This table holds calculated band gaps for 9 crystals of space group R-3 that contain oxygen. The calculations used G0W0@PBE and were run in VASP. The crystal structures used here had been relaxed beforehand with PBE. Mean atomic masses are taken from the formulas and are not calculated results.

| crystal | band gap (eV) | mean atomic mass (u) |
|---|---|---|
| MoSiH2O6 | 2.24 | 22.20 |
| Y2AlGaO6 | 6.58 | 37.05 |
| LiAsO3 | 5.68 | 25.97 |
| La2AlGaO6 | 6.48 | 47.05 |
| Ba2LaSbO6 | 5.52 | 63.13 |
| LiBiO3 | 2.21 | 52.78 |
| GaInO3 | 2.75 | 46.51 |
| Ba2LaTaO6 | 4.97 | 69.05 |
| LiNbO3 | 5.71 | 29.57 |

In this table, the band gap and the mean atomic mass show no clear relation. A pair with almost equal band gap is MoSiH2O6 and LiBiO3, at 2.24 eV and 2.21 eV. Their mean atomic mass differs clearly, at 22.20 u and 52.78 u. The largest band gap in the table belongs to Y2AlGaO6 (6.58 eV), the smallest to LiBiO3 (2.21 eV).